This report covers 17 crystals that contain germanium. Their longitudinal speed of sound and elastic constant C11 were obtained from SevenNet-l3i5 calculations carried out in SevenNet 0.13.0 and are given in the following table.

```
crystal,longitudinal speed of sound (km/s),C11 (GPa)
CsRbGeF6 (P3m1),2.4,37
TaWGe (I4mm),4.7,281
Si2Ge3Sn (P3m1),4.8,107
Zr6NiGe2 (P-62m),5.0,179
Ni6IrRuSi6Ge2 (R3),5.0,202
HfGeS4 (I4_1/a),5.0,147
TiWGe (I4mm),5.2,249
VAl2Ge (P4/mmm),5.4,144
GeSn2N4 (I-42d),5.8,208
TiCo6SiGe5 (P6mm),5.8,256
HfGeO4 (I-4m2),5.9,284
Al2Ni9Ge (P-3m1),6.1,321
HfGeO4 (I4_1/amd),6.6,360
ZrHfGe2O8 (I-4),6.8,376
LuNbSiGeO8 (I-4m2),7.3,357
Mg4SiGeO8 (P3m1),7.4,164
ZrGe5N8 (R-3m),7.5,380
```

- The table shows a tendency for elastic constant C11 and longitudinal speed of sound to increase together, though not without exceptions.
- The comparison of TaWGe with VAl2Ge runs against this tendency. Although the elastic constant C11 of TaWGe is higher, at 281 GPa compared with 144 GPa, its longitudinal speed of sound of 4.7 km/s is lower than the 5.4 km/s of VAl2Ge.
- The values of elastic constant C11 are bounded by those of ZrGe5N8 and CsRbGeF6, at 380 GPa and 37 GPa respectively.
- Taking separately the 5 crystals that contain oxygen, one obtains a mean elastic constant C11 of 308 GPa. The other crystals give a mean of 209 GPa.